The density of states near the Fermi level and work function shown below for 19 films with (001) faces were calculated with r2SCAN+rVV10, with every run done in VASP. Before these calculations, all structures were relaxed with a different method, r2SCAN.

| crystal | crystal structure | film | DOS within 0.2 eV of the Fermi level (states/eV per atom) | work function (eV) |
|---|---|---|---|---|
| Mo(001) | bcc | 11.0 Å | 0.902 | 3.96 |
| ZrSi(001) | Pnma | 10.6 Å | 0.640 | 3.96 |
| YbSi(001) | Cmcm | 9.6 Å | 0.242 | 3.58 |
| Sr2CrO4(001) | I4/mmm | 18.8 Å | 0.438 | 3.13 |
| LiTiO2(001) | I4_1/amd | 8.4 Å | 0.230 | 2.29 |
| NiAs2(001) | Pnnm | 8.9 Å | 0.468 | 5.01 |
| LiFeO2(001) | I4_1/amd | 6.1 Å | 0.238 | 4.54 |
| TaC(001) | rock salt | 8.9 Å | 0.276 | 3.54 |
| Cd(001) | I4/mmm | 13.1 Å | 0.430 | 3.89 |
| Ni2Cu5(001) | C2/m | 14.9 Å | 0.597 | 4.74 |
| TiSi2(001) | Cmcm | 5.3 Å | 0.424 | 4.58 |
| AlPt(001) | P2_13 | 9.7 Å | 0.276 | 4.61 |
| ZrTa2C3(001) | I4/mmm | 13.5 Å | 0.331 | 3.74 |
| Ba2IrO4(001) | I4/mmm | 19.8 Å | 0.520 | 2.21 |
| NiGe(001) | Pnma | 11.5 Å | 0.425 | 4.56 |
| TiC(001) | rock salt | 12.9 Å | 0.120 | 4.63 |
| YAs(001) | rock salt | 23.0 Å | 0.057 | 4.10 |
| MoO2(001) | P4_2/mnm | 5.4 Å | 0.258 | 4.41 |
| Ti3CN2(001) | I4/mmm | 12.7 Å | 0.353 | 2.97 |

The density of states near the Fermi level ranges from 0.057 states/eV per atom for YAs(001) to 0.902 states/eV per atom for Mo(001). Knowing the density of states near the Fermi level of a crystal in this set tells us little about its work function.